Listed below are the gap between filled and empty levels and substitution energy of 10 calcium-doped crystals that contain oxygen, as calculated using PBEsol and the Quantum ESPRESSO code.

```
crystal     crystal structure                      defect  gap between filled and empty levels (eV)  substitution energy (eV)
BaZrO3       cubic perovskite  Ca-doped, cell of 35 atoms                                     3.228                      0.72
Sr2ZrHfO6                I4/m  Ca-doped, cell of 30 atoms                                     3.966                      0.31
YAlO3                    Imma  Ca-doped, cell of 40 atoms                                     0.000                      3.64
Ba3SrNb2O9              P-3m1  Ca-doped, cell of 30 atoms                                     2.933                      0.96
Sr3Ti2O7               I4/mmm  Ca-doped, cell of 48 atoms                                     1.932                      0.37
SrHfO3                 I4/mcm  Ca-doped, cell of 30 atoms                                     4.243                      0.30
BaO2                   I4/mmm  Ca-doped, cell of 24 atoms                                     2.555                      0.16
NaLaTi2O6               I-42m  Ca-doped, cell of 40 atoms                                     0.000                     -2.47
BaTiO3                    R3m  Ca-doped, cell of 45 atoms                                     2.301                      0.24
YNbO4                    P2/c  Ca-doped, cell of 24 atoms                                     0.000                      4.09
```

Within this set, the substitution energy does not vary in any consistent way with the gap between filled and empty levels.